## Table: band gaps of crystals of space group P6_422

The table lists the band gaps of 8 crystals of space group P6_422, calculated with PBEsol in GPAW 26.7.0. The calculations use geometries relaxed earlier with PBE. The mean atomic mass is computed from the formula and is not an output of the calculations.

| crystal | band gap (eV) | mean atomic mass (u) |
|---|---|---|
| HgTe | 0.0 | 164.1 |
| CdTe | 0.0 | 120.0 |
| ZnTe | 0.2 | 96.5 |
| WSi2 | 0.0 | 80.0 |
| MgTe | 1.5 | 76.0 |
| CrSi2 | 0.3 | 36.1 |
| GeO2 | 3.0 | 34.9 |
| SiO2 | 5.5 | 20.0 |

Averaged over the 4 crystals that contain tellurium, the band gap is 0.4 eV. For the rest of the table the mean is 2.2 eV. The mean atomic mass mostly decreases as the band gap increases, with some exceptions. Compare ZnTe and WSi2: the band gap is 0.2 eV for ZnTe and 0.0 eV for WSi2, so ZnTe has the larger band gap. Its mean atomic mass is nevertheless higher, at 96.5 u against 80.0 u.